Summary of density, formation energy and lattice parameter a across crystals of space group Pmm2

I've put the density, formation energy and lattice parameter a of 19 crystals of space group Pmm2 into the table below. The figures come from HSE06 calculations run in the unnamed plane-wave code. I worked out the mean atomic mass from each formula, so it isn't a product of the calculations.

\begin{tabular}{lrrrr}
\hline
crystal & mean atomic mass (u) & density (g/cm³) & formation energy (eV/atom) & a (Å) \\
\hline
Zn4SeS3 & 55 & 4.374 & -0.943 & 3.8840 \\
HfTi2MoN4 & 53 & 8.850 & -1.369 & 2.9451 \\
TiTa2NbN4 & 70 & 11.139 & -1.324 & 2.9172 \\
Pb6Te3Se2S & 151 & 7.919 & -0.505 & 4.4396 \\
HfTi2VN4 & 48 & 8.169 & -1.523 & 2.9387 \\
Ga2In2Bi3As & 134 & 6.824 & -0.093 & 4.4926 \\
AlGa3Bi3P & 112 & 6.467 & -0.104 & 4.3180 \\
AlGa3As3P & 61 & 4.581 & -0.516 & 3.9833 \\
Ga2In2Sb3As & 101 & 5.545 & -0.245 & 4.3935 \\
InCuSeS & 72 & 5.191 & -0.612 & 4.0176 \\
Ta2NbRuN4 & 76 & 11.954 & -0.732 & 2.9436 \\
AlGa3Bi3As & 117 & 6.590 & -0.121 & 4.3652 \\
HfTi2TaN4 & 64 & 10.405 & -1.570 & 2.9876 \\
HfTa2NbN4 & 86 & 13.065 & -1.281 & 2.9614 \\
Cd4SeS3 & 78 & 4.928 & -0.778 & 4.2057 \\
Hg4SeS3 & 122 & 7.580 & -0.261 & 4.2364 \\
AlGa3Bi3N & 110 & 7.239 & 0.123 & 3.3679 \\
NiIrSi2 & 77 & 10.297 & -0.605 & 2.9068 \\
Ga2In2AsP3 & 67 & 4.726 & -0.393 & 4.0382 \\
\hline
\end{tabular}

The table suggests that the lattice parameter a tends to be larger in crystals whose formation energy is higher, at least as a rule. AlGa3Bi3N goes against this: its formation energy is higher than that of Pb6Te3Se2S (0.123 eV/atom against −0.505 eV/atom), yet its lattice parameter a is smaller (3.3679 Å against 4.4396 Å).

NiIrSi2 is another exception: its formation energy is higher than that of HfTi2TaN4 (−0.605 eV/atom against −1.570 eV/atom), yet its lattice parameter a is smaller (2.9068 Å against 2.9876 Å). The 7 crystals that contain nitrogen have a mean lattice parameter a of 3.0088 Å, compared with 4.1067 Å for the rest. Although InCuSeS and NiIrSi2 share nearly the same formation energy, −0.612 eV/atom against −0.605 eV/atom, the lattice parameter a of InCuSeS is 4.0176 Å and that of NiIrSi2 is 2.9068 Å, a clear difference. In AlGa3Bi3N 3.3679 Å, AlGa3Bi3P 4.3180 Å, AlGa3Bi3As 4.3652 Å, where only one element moves down its group, the lattice parameter a goes up steadily.